# Mean nearest-neighbour distance and surface energy for a set of films with (010) faces

The following table covers 15 films with (010) faces. The mean nearest-neighbour distance and surface energy given there were calculated in MACE with MACE-MPA-0.

```
crystal         crystal structure    film  mean nearest-neighbour distance (Å)  surface energy (J/m²)
Ge2Sb2Te5(010)                 Cm  12.0 Å                               2.8180                    0.1
GaIn2As2P(010)               Imm2   8.3 Å                               2.5311                    0.5
Al2GaSb3(010)                Imm2  19.8 Å                               2.6699                    0.5
NbVO5(010)                     Cm   9.3 Å                               1.7706                    0.5
Nb2O5(010)                   Pmmn   6.5 Å                               1.8869                    0.7
CeSi(010)                    Pnma   3.8 Å                               2.6736                    1.0
PtGe(010)                    Pnma   9.2 Å                               2.4950                    1.1
Sc3In2N5(010)                Immm   4.6 Å                               2.2320                    1.1
ZrTiO4(010)                    Pc  10.0 Å                               1.9073                    1.2
PtIrSi2(010)               P2_1/m   3.6 Å                               2.3833                    1.3
TiSi2(010)                   Immm  11.9 Å                               2.5870                    1.9
ZrO2(010)                  P2_1/c  10.5 Å                               2.0611                    2.1
WMo(010)                     Cmmm   4.4 Å                               2.6308                    2.8
Mo2C(010)                    Pbcn  12.0 Å                               2.0823                    2.9
NbW4(010)                    Fmmm   6.7 Å                               2.7300                    3.0
```

As far as this table shows, the surface energy gives no clear indication of the mean nearest-neighbour distance. Of the crystals in the table, NbW4(010) has the highest surface energy, at 3.0 J/m², and Ge2Sb2Te5(010) has the lowest surface energy, at 0.1 J/m².